VASP calculations with mBJ gave the minimum direct gaps of the 14 crystals that contain oxygen set out in the table. Before these calculations, all structures were relaxed with PBEsol. Mean atomic masses are worked out from the formulae alone and are not part of the computed results.

<table>
<tr><th>crystal</th><th>mean atomic mass (u)</th><th>minimum direct gap (eV)</th></tr>
<tr><td>Mg3ZnO4 (R-3m)</td><td>25</td><td>5.235</td></tr>
<tr><td>BaSb2O6 (P-31m)</td><td>53</td><td>4.894</td></tr>
<tr><td>ZrO2 (P2_1/c)</td><td>41</td><td>4.684</td></tr>
<tr><td>HfTiO4 (I4_1/amd)</td><td>48</td><td>4.679</td></tr>
<tr><td>Ba2LaTaO6 (Pmm2)</td><td>69</td><td>4.355</td></tr>
<tr><td>YGaIn2O6 (R3)</td><td>48</td><td>4.269</td></tr>
<tr><td>ZrHfPb2O6 (P4mm)</td><td>78</td><td>3.726</td></tr>
<tr><td>SnCO4 (P2_1)</td><td>32</td><td>3.644</td></tr>
<tr><td>Ca2Ta2O7 (Fd-3m)</td><td>50</td><td>3.147</td></tr>
<tr><td>Li2Ag2I2O (I4/mmm)</td><td>71</td><td>3.053</td></tr>
<tr><td>Zn2SnO4 (Pbam)</td><td>45</td><td>2.860</td></tr>
<tr><td>Mg2Zn3CdO6 (P3m1)</td><td>38</td><td>1.637</td></tr>
<tr><td>Mg4ZnSnO6 (P2/m)</td><td>31</td><td>1.606</td></tr>
<tr><td>WGeO5 (Pmc2_1)</td><td>48</td><td>0.493</td></tr>
</table>

The minimum direct gap is largest for Mg3ZnO4 (5.235 eV) and smallest for WGeO5 (0.493 eV). Minimum direct gap and mean atomic mass do not appear to be connected in any clear way across these crystals.